Densities of crystals of two elements

Below are densities for 8 crystals of two elements. They come from calculations with LDA, carried out in VASP. The mean atomic mass needs no calculation, since it follows from the formula of each crystal.

```json
[
  {"crystal": "LiZn", "structure": "Fd-3m", "density (g/cm³)": 4.6, "mean atomic mass (u)": 36},
  {"crystal": "GaAs", "structure": "wurtzite", "density (g/cm³)": 5.4, "mean atomic mass (u)": 72},
  {"crystal": "ZrO2", "structure": "P4_2/nmc", "density (g/cm³)": 6.3, "mean atomic mass (u)": 41},
  {"crystal": "Al2Ru", "structure": "Fddd", "density (g/cm³)": 6.4, "mean atomic mass (u)": 52},
  {"crystal": "RuAs2", "structure": "Pnnm", "density (g/cm³)": 8.5, "mean atomic mass (u)": 84},
  {"crystal": "TaRu", "structure": "CsCl type", "density (g/cm³)": 15.4, "mean atomic mass (u)": 141},
  {"crystal": "IrMo", "structure": "Pmma", "density (g/cm³)": 16.6, "mean atomic mass (u)": 144},
  {"crystal": "OsTc", "structure": "CsCl type", "density (g/cm³)": 16.9, "mean atomic mass (u)": 144}
]
```

Crystals with a higher mean atomic mass tend to have a higher density as well, though not in every case. For GaAs and ZrO2 the order is different: GaAs has the higher mean atomic mass (72 u versus 41 u), while its density (5.4 g/cm³) is lower than that of ZrO2 (6.3 g/cm³). The lower density of GaAs compared with ZrO2 is explained by volume alone. Each atom of GaAs occupies 22.06 Å³ on average, against 10.79 Å³ in ZrO2, and this outweighs its heavier atoms, because density is mean atomic mass over volume per atom. Of all entries, OsTc shows the highest density (16.9 g/cm³) and LiZn the lowest (4.6 g/cm³).

Volumes from LDA usually come out a little smaller than measured, which makes the densities slightly too high.